Density and elastic constant C12 of crystals of the Cu3Au type

This table brings together 12 crystals of the Cu3Au type and their density and elastic constant C12. The numbers come from PET-OMat-S calculations run in UPET.

```
crystal  density (g/cm³)  C12 (GPa)
MnPt3               17.6      156.4
Pd3Pt               13.9      165.6
Rh3Ge               11.2      177.7
LaTl3               10.6       34.6
MnPd3               10.3      123.8
MnNi3                8.5      143.7
Mn3Ge                8.1      144.3
AgSb3                7.7       58.0
La3Sn                6.9       33.5
Mn3Si                6.9       89.5
La3In                6.8       31.2
Mg3Pd                4.0       58.0
```

Looking down the elastic constant C12 column, the largest value belongs to Rh3Ge (177.7 GPa) and the smallest to La3In (31.2 GPa). On the whole, crystals with a higher density also have a higher elastic constant C12, though not every pair follows this. Not all crystals follow this pattern. The density is higher for LaTl3 (10.6 g/cm³) than for Mn3Ge (8.1 g/cm³), whereas the elastic constant C12 of LaTl3 (34.6 GPa) is lower than that of Mn3Ge (144.3 GPa). Here is a series in which a single element moves down its group: MnNi3 143.7 GPa, MnPd3 123.8 GPa, MnPt3 156.4 GPa. The elastic constant C12 follows no steady direction.